The table lists maximum shift of a host atom, outward shift of the neighbours and defect formation energy for 15 point defects in crystals that contain palladium, calculated with PET-MAD-S 1.6 in UPET 0.3.1.

| crystal | crystal structure | defect | max. shift of a host atom (Å) | mean outward shift of neighbours (Å) | defect formation energy (eV) |
|---|---|---|---|---|---|
| ZnPd | P4/mmm | Zn-on-Pd antisite, cell of 32 atoms | 0.1 | 0.00 | 0.043 |
| NiPd2PtSi4 | Pm | Si vacancy (site 3 of 4), cell of 31 atoms | 0.1 | 0.06 | 0.980 |
| BaPd2As2 | P4/mmm | Ba vacancy, cell of 29 atoms | 0.1 | 0.00 | 4.173 |
| Pd | P6_3/mmc | Pd vacancy (site 1 of 2), +1% biaxial strain in the (0001) plane, cell of 35 atoms | 0.0 | -0.04 | 1.547 |
| PdS | P4_2/m | Pd vacancy (site 2 of 3), cell of 31 atoms | 0.1 | 0.02 | 2.404 |
| LaPd2Sb2 | P4/nmm | Sb vacancy (5-fold site), cell of 29 atoms | 1.7 | -0.62 | 2.514 |
| ThAl8Pd4 | I4/mmm | Al vacancy (10-fold site), cell of 25 atoms | 0.1 | -0.04 | 1.659 |
| Sr2Pd4SbAs2P | P4mm | As-on-Pd antisite (next to 2 As and 2 P), cell of 30 atoms | 0.5 | 0.21 | 1.852 |
| LiPd | WC type | Li vacancy, cell of 35 atoms | 0.1 | -0.05 | 1.357 |
| CaPd2As2 | I4/mmm | Pd vacancy, cell of 24 atoms | 0.1 | -0.12 | 0.412 |
| Mg2Pd3Si | R-3m | Si vacancy, cell of 23 atoms | 0.1 | 0.03 | 2.088 |
| SrPd2AsP | I4mm | As-on-P antisite, cell of 25 atoms | 0.1 | 0.14 | 0.130 |
| Ga5Pd | I4/mcm | Ga-on-Pd antisite, cell of 24 atoms | 0.1 | 0.06 | 2.756 |
| LaScPd6 | P4/mmm | Sc-on-La antisite, cell of 32 atoms | 0.1 | -0.07 | -0.054 |
| Li2AlPd | F-43m | Al vacancy, cell of 63 atoms | 0.7 | -0.26 | 1.246 |

No clear link between defect formation energy and maximum shift of a host atom appears in these data. The Ba vacancy in BaPd2As2 has the highest defect formation energy, 4.173 eV. The Sc-on-La antisite in LaScPd6 has the lowest, -0.054 eV.

Defects here carry no charge. Energies are given for atoms exchanged with the pure elements.